**Refractive index and minimum direct gap of crystals that contain calcium**

The refractive index and minimum direct gap of 6 crystals that contain calcium were computed at the r2SCAN+D3(BJ) level with the unnamed code. The table below collects the results.

| crystal | structure | long-wavelength refractive index | minimum direct gap (eV) |
|---|---|---|---|
| CaO | rock salt | 1.88 | 4.6 |
| CaBiAsO6 | P312 | 1.99 | 2.5 |
| CaClF | P4/nmm | 1.71 | 6.3 |
| Ca2SiGeN4 | I-4 | 2.22 | 4.4 |
| CaTiO3 | R3c | 2.30 | 3.3 |
| SrCa2F6 | I4/mmm | 1.48 | 7.9 |

- As a tendency, the refractive index was lower for crystals with a larger minimum direct gap.
- Ca2SiGeN4 was an exception when compared with CaBiAsO6. Its minimum direct gap was larger, 4.4 eV against 2.5 eV, and yet its refractive index was higher, 2.22 against 1.99.
- Of all entries, the refractive index of CaTiO3 was highest (2.30), and that of SrCa2F6 was lowest (1.48).